Formation energy and shear modulus of crystals that contain tin

Calculations with PET-OMat-S in UPET 0.3.1 gave formation energy and shear modulus for 12 crystals that contain tin. The results are listed below.

```
crystal             structure  formation energy (eV/atom)  shear modulus (GPa)
Si3Ge3Sn2C2                Cm                       0.336                 51.0
CoCu2Sn                  P4mm                       0.141                 34.1
SiGe3Sn6                   Pm                       0.064                 26.2
SiGe4Sn                  P3m1                       0.060                 36.0
Ag5Sn                     R32                      -0.023                 21.4
CoNi3Au2Sn2              Fmmm                      -0.053                 50.2
Ni3RuSn4                   R3                      -0.063                 32.2
InCuAu2Sn2               Immm                      -0.095                 11.2
Fe6Si3GeSn2             P-6m2                      -0.158                 25.7
PtSn3Se7S                  Cm                      -0.373                 19.8
Sn4TeSe2S                C2/m                      -0.383                 18.7
CsSnBr3      cubic perovskite                      -1.371                  8.4
```

Si3Ge3Sn2C2 has the highest shear modulus in the table, 51.0 GPa. The lowest shear modulus belongs to CsSnBr3, with 8.4 GPa. A higher shear modulus mostly goes with a higher formation energy. Compare CoNi3Au2Sn2 and SiGe3Sn6. For CoNi3Au2Sn2, the shear modulus is 50.2 GPa, for SiGe3Sn6 it is 26.2 GPa. So the shear modulus of CoNi3Au2Sn2 is higher. But the formation energy of CoNi3Au2Sn2, -0.053 eV/atom, is lower than that of SiGe3Sn6, 0.064 eV/atom.